Calculations with LDA in CP2K gave minimum direct gap, ionisation energy and electron affinity for 9 films that contain phosphorus. The table collects the results. The crystal structures had been relaxed beforehand with PBE.

| crystal | crystal structure | film | minimum direct gap (eV) | ionisation energy (eV) | electron affinity (eV) |
|---|---|---|---|---|---|
| Al5AsP4(11-20) | R3m | 5.9 Å | 0.3 | 5.59 | 5.285 |
| Al2AsP(100) | P-4m2 | 6.0 Å | 0.5 | 5.54 | 5.232 |
| In2PN(110) | – | 8 Å, N at the surface | 0.2 | 5.19 | 5.010 |
| AlTlAsP(010) | Pm | 6.2 Å | 0.9 | 5.29 | 4.692 |
| Ga3As2P(010) | Imm2 | 12.0 Å | 1.0 | 5.04 | 4.110 |
| In2AsP(110) | – | 8 Å, As at the surface | 1.0 | 5.03 | 4.072 |
| Al2Ga3P5(100) | I-4m2 | 3.9 Å | 2.0 | 5.96 | 3.988 |
| In5AsP4(100) | I-4m2 | 4.2 Å | 1.6 | 5.46 | 3.842 |
| GaInAsP(100) | Pmn2_1 | 4.1 Å | 1.7 | 5.49 | 3.825 |

A larger electron affinity mostly goes with a smaller minimum direct gap. This is a tendency, not a strict rule. The tendency fails for Al5AsP4(11-20) and In2PN(110). The electron affinity is 5.285 eV for Al5AsP4(11-20) and 5.010 eV for In2PN(110). The minimum direct gap is 0.3 eV for Al5AsP4(11-20) and 0.2 eV for In2PN(110), so that of Al5AsP4(11-20) is larger. Averaged over the 3 crystals that contain gallium, the minimum direct gap is 1.6 eV. Averaged over the others, it is 0.8 eV.